# On the lattice parameter c and Young's modulus of crystals of space group C222

This table collects calculated values of lattice parameter c and Young's modulus for 8 crystals of space group C222. The calculations used PET-MAD-S 1.6+D3(BJ) as implemented in UPET 0.3.1.

```
crystal       c (Å)  Young's modulus (GPa)
Ti3Pt3SiGe2  5.8906                    182
Al5InP6      5.5213                    111
Al6SbAs4P    5.7061                     98
Mg6Te4SeS    6.1949                     41
Cd10TeSe8S   6.1131                     39
ZnCdHg8S10   5.8293                     36
Cd6Te4SeS    6.3312                     36
MgCdHgTe3    6.4827                     31
```

Of all crystals in the table, Ti3Pt3SiGe2 has the highest Young's modulus, at 182 GPa. The lowest Young's modulus belongs to MgCdHgTe3, at 31 GPa. Where the lattice parameter c is larger, the Young's modulus is usually lower.

One exception is Mg6Te4SeS. Its lattice parameter c of 6.1949 Å exceeds the 5.8293 Å of ZnCdHg8S10, but its Young's modulus (41 GPa) is higher than that of ZnCdHg8S10 (36 GPa). Of the crystals in the table, 4 contain cadmium. Their Young's modulus averages 36 GPa, against 108 GPa for the others.